## Calculated lattice parameter a and density for crystals of space group I4mm that contain copper

In this section we compare 6 crystals of space group I4mm that contain copper. With LDA in GPAW 26.7.0, we calculate their lattice parameter a and density, which the table lists. We do not calculate the mean atomic mass. We take it from the formula of each crystal.

| crystal | mean atomic mass (u) | a (Å) | density (g/cm³) |
|---|---|---|---|
| KNa2CuO2 | 30.10 | 4.2696 | 3.1 |
| TiNiCu | 56.70 | 3.0610 | 7.8 |
| Cu2AuPdSn2 | 111.32 | 3.9054 | 11.2 |
| TiAlCu | 46.13 | 2.8006 | 5.6 |
| CuSnO2 | 53.56 | 3.7599 | 6.0 |
| Cu2AgAuSn2 | 111.56 | 4.0672 | 10.8 |

The largest lattice parameter a we find is that of KNa2CuO2, 4.2696 Å, and the smallest lattice parameter a is that of TiAlCu, 2.8006 Å. Sorting the crystals by mean atomic mass does not bring the lattice parameter a into any clear order. For the lattice parameter a, we find a mean of 3.9108 Å among the 3 crystals that contain tin and a mean of 3.3771 Å among the others.